What follows is a table of density and density of states near the Fermi level for 11 crystals of three elements, all of it calculated with PBEsol in VASP.

```json
[
  {"crystal": "MnFe2Co (Immm)", "density (g/cm³)": 8.64, "DOS within 0.2 eV of the Fermi level (states/eV per atom)": 1.00},
  {"crystal": "FeNi2Pt (Pmm2)", "density (g/cm³)": 12.76, "DOS within 0.2 eV of the Fermi level (states/eV per atom)": 0.96},
  {"crystal": "Hf3Zn2Au (P-3m1)", "density (g/cm³)": 13.32, "DOS within 0.2 eV of the Fermi level (states/eV per atom)": 0.95},
  {"crystal": "HfTaGe2 (P4/mmm)", "density (g/cm³)": 11.42, "DOS within 0.2 eV of the Fermi level (states/eV per atom)": 0.50},
  {"crystal": "AgSn2Pb2 (Ccc2)", "density (g/cm³)": 9.48, "DOS within 0.2 eV of the Fermi level (states/eV per atom)": 0.49},
  {"crystal": "In5Te3S2 (I4/mmm)", "density (g/cm³)": 6.38, "DOS within 0.2 eV of the Fermi level (states/eV per atom)": 0.40},
  {"crystal": "Li3MgAl4 (P-4m2)", "density (g/cm³)": 1.89, "DOS within 0.2 eV of the Fermi level (states/eV per atom)": 0.38},
  {"crystal": "BaNaSi4 (P2/m)", "density (g/cm³)": 3.21, "DOS within 0.2 eV of the Fermi level (states/eV per atom)": 0.35},
  {"crystal": "Ti2TaSi6 (C222)", "density (g/cm³)": 5.87, "DOS within 0.2 eV of the Fermi level (states/eV per atom)": 0.30},
  {"crystal": "Cu2SnO3 (Imm2)", "density (g/cm³)": 6.33, "DOS within 0.2 eV of the Fermi level (states/eV per atom)": 0.25},
  {"crystal": "Mg2Sn3O5 (R3m)", "density (g/cm³)": 5.25, "DOS within 0.2 eV of the Fermi level (states/eV per atom)": 0.11}
]
```

The densities range from 1.89 g/cm³ for Li3MgAl4 up to 13.32 g/cm³ for Hf3Zn2Au. The density and the density of states near the Fermi level largely move in step: the higher the one, the higher the other, as a rule. The tendency does not hold for Cu2SnO3 compared with Li3MgAl4. Although the density of Cu2SnO3 is higher (6.33 g/cm³ against 1.89 g/cm³), its density of states near the Fermi level, 0.25 states/eV per atom, is lower than the 0.38 states/eV per atom of Li3MgAl4. A further case is Hf3Zn2Au compared with MnFe2Co. Here Hf3Zn2Au has the higher density (13.32 g/cm³, against 8.64 g/cm³ for MnFe2Co), and still its density of states near the Fermi level of 0.95 states/eV per atom is lower than the 1.00 states/eV per atom I obtained for MnFe2Co.